Calculated elastic constant C44 and transverse speed of sound for crystals of the CsCl type

This table collects calculated values for 12 crystals of the CsCl type. The properties shown are elastic constant C44 and transverse speed of sound, and every value comes from r2SCAN calculations in GPAW.

| crystal | C44 (GPa) | transverse speed of sound (km/s) |
|---|---|---|
| RbAu | 10.9 | 1.162 |
| SrHg | 20.5 | 1.519 |
| GaIr | 65.7 | 1.965 |
| CoGe | 29.0 | 2.151 |
| ScCd | 63.6 | 2.489 |
| HfRu | 86.8 | 2.801 |
| ScCu | 50.5 | 2.853 |
| ZrRu | 67.6 | 3.071 |
| GaCo | 124.3 | 3.098 |
| WMo | 127.7 | 3.121 |
| ScCo | 66.3 | 3.456 |
| TiRu | 92.6 | 3.711 |

In this table, a higher transverse speed of sound mostly comes with a higher elastic constant C44. We should read this as a tendency, since not every pair of crystals follows it. One exception is given by ScCu and GaIr, with values of transverse speed of sound of 2.853 km/s and 1.965 km/s and values of elastic constant C44 of 50.5 GPa and 65.7 GPa. Here the crystal with the higher transverse speed of sound, ScCu, has the lower elastic constant C44.

Looking only at the transverse speed of sound, we could hardly tell ZrRu (3.071 km/s) from WMo (3.121 km/s). Their elastic constant C44, however, is clearly different, with 67.6 GPa for ZrRu and 127.7 GPa for WMo. The crystal with the highest elastic constant C44 is WMo (127.7 GPa), and the one with the lowest elastic constant C44 is RbAu (10.9 GPa). Consider the series TiRu 92.6 GPa, ZrRu 67.6 GPa, HfRu 86.8 GPa. Only one element changes here, each time to the next one down the same group. The elastic constant C44 does not move steadily in one direction along the series.